**Calculated minimum direct gaps of crystals of three elements**

Calculations with HSE06 in VASP were carried out for 11 crystals of three elements, and the resulting minimum direct gaps are tabulated below. The geometries were taken from an earlier relaxation carried out with r2SCAN. The mean atomic mass is included for reference. It is fixed by the formula and does not come from the calculations.

| crystal | mean atomic mass (u) | minimum direct gap (eV) |
|---|---|---|
| In2SbAs (P-4m2) | 106.58 | 0.229 |
| Cu3AgI4 (P-43m) | 100.76 | 2.515 |
| AlGa4As5 (R3m) | 68.05 | 1.546 |
| ZnCd5O6 (P-3m1) | 60.29 | 1.060 |
| MgCd3O4 (Amm2) | 53.19 | 1.701 |
| CsBrO3 (R3m) | 52.16 | 5.690 |
| MgCdO2 (Pmmn) | 42.18 | 3.100 |
| ZrTiO4 (C2/m) | 33.85 | 4.486 |
| Sc2AlN3 (Immm) | 26.49 | 2.879 |
| Li3SbO4 (P-43n) | 25.82 | 4.176 |
| MgSiO3 (Cmcm) | 20.08 | 7.019 |

As a rule, though not without exceptions, the mean atomic mass is lower for those crystals whose minimum direct gap is larger. Exceptions do occur. For CsBrO3, a minimum direct gap of 5.690 eV is found together with a mean atomic mass of 52.16 u, and for Sc2AlN3, a minimum direct gap of 2.879 eV together with a mean atomic mass of 26.49 u. Thus CsBrO3 has the larger minimum direct gap, but its mean atomic mass is higher.